**Crystals of two elements compared by lattice thermal conductivity at 300 K and elastic constant C44**

Below are calculated values of lattice thermal conductivity at 300 K and elastic constant C44 for 11 crystals of two elements. The calculations used PET-OMAD-S+D3(BJ) in UPET 0.3.1.

```json
[
  {"crystal": "BP", "structure": "zinc blende", "lattice thermal conductivity at 300 K (W/(m K))": 475.94, "C44 (GPa)": 161.45},
  {"crystal": "AlN", "structure": "wurtzite", "lattice thermal conductivity at 300 K (W/(m K))": 332.95, "C44 (GPa)": 105.85},
  {"crystal": "InP", "structure": "zinc blende", "lattice thermal conductivity at 300 K (W/(m K))": 58.36, "C44 (GPa)": 42.89},
  {"crystal": "GeO2", "structure": "rutile", "lattice thermal conductivity at 300 K (W/(m K))": 45.08, "C44 (GPa)": 150.74},
  {"crystal": "AlSb", "structure": "zinc blende", "lattice thermal conductivity at 300 K (W/(m K))": 44.57, "C44 (GPa)": 39.77},
  {"crystal": "ZnO", "structure": "wurtzite", "lattice thermal conductivity at 300 K (W/(m K))": 42.46, "C44 (GPa)": 31.63},
  {"crystal": "InSb", "structure": "zinc blende", "lattice thermal conductivity at 300 K (W/(m K))": 13.71, "C44 (GPa)": 27.26},
  {"crystal": "SrS", "structure": "rock salt", "lattice thermal conductivity at 300 K (W/(m K))": 13.05, "C44 (GPa)": 23.59},
  {"crystal": "ZrO2", "structure": "P4_2/nmc", "lattice thermal conductivity at 300 K (W/(m K))": 7.03, "C44 (GPa)": 52.04},
  {"crystal": "SrCl2", "structure": "fluorite", "lattice thermal conductivity at 300 K (W/(m K))": 3.42, "C44 (GPa)": 11.18},
  {"crystal": "BaCl2", "structure": "fluorite", "lattice thermal conductivity at 300 K (W/(m K))": 3.38, "C44 (GPa)": 5.68}
]
```

Crystals with a higher lattice thermal conductivity at 300 K mostly have a higher elastic constant C44 as well. The tendency has exceptions. ZnO and ZrO2 do not fit the tendency. The lattice thermal conductivity at 300 K is 42.46 W/(m K) for ZnO and 7.03 W/(m K) for ZrO2. The elastic constant C44 is 31.63 GPa for ZnO and 52.04 GPa for ZrO2, so the elastic constant C44 of ZnO is lower.